Here are 11 nitrogen-doped crystals that contain carbon, each with its substitution energy, change in volume per atom and distance to the site's neighbours as calculated by MACE-MPA-0. The calculations were run in MACE.

| crystal | crystal structure | defect | substitution energy (eV) | change in volume (%) | mean distance to neighbours (Å) |
|---|---|---|---|---|---|
| Nb4PC2S | P-6m2 | N-doped, +2.4% biaxial strain in the (0001) plane, cell of 32 atoms | −0.694 | −0.42 | 2.2473 |
| TiNbC2 | R-3m | N-doped, cell of 28 atoms | −1.452 | −0.37 | 2.2264 |
| SiC | P6_3mc | N-doped, −1% biaxial strain in the (0001) plane, cell of 32 atoms | −1.028 | −0.05 | 1.9354 |
| Zr3TaAl2C2 | P3m1 | N-doped, cell of 32 atoms | −1.630 | −0.76 | 2.2719 |
| YB2C2 | P4/mbm | N-doped, cell of 30 atoms | 3.051 | 0.23 | 1.5895 |
| TaSiC2 | P3m1 | N-doped, cell of 48 atoms | −0.952 | −0.29 | 1.9923 |
| Ta2C | CdI2 type | N-doped, cell of 27 atoms | −0.457 | −0.29 | 2.1912 |
| LiC6 | P6/mmm | N-doped, cell of 28 atoms | 0.689 | 1.53 | 1.4373 |
| Ti3AlC2 | P6_3/mmc | N-doped, cell of 48 atoms | −1.663 | −0.42 | 2.1325 |
| Si2GeC | P6_3mc | N-doped, cell of 32 atoms | −0.544 | 1.47 | 2.0465 |
| Ta2GaC | P6_3/mmc | N-doped, cell of 32 atoms | −0.288 | −0.38 | 2.1892 |

The distance to the site's neighbours ranges from 1.4373 Å for N-doped LiC6 up to 2.2719 Å for N-doped Zr3TaAl2C2. Crystals with a larger distance to the site's neighbours tend to have a smaller change in volume per atom. Compare N-doped TiNbC2 and N-doped Ti3AlC2: the distance to the site's neighbours is larger for N-doped TiNbC2 (2.2264 Å, against 2.1325 Å), while the change in volume per atom is larger (−0.37 %, against −0.42 %).

Each defect here is neutral, and its energy is defined with respect to the pure elements, with which atoms are exchanged.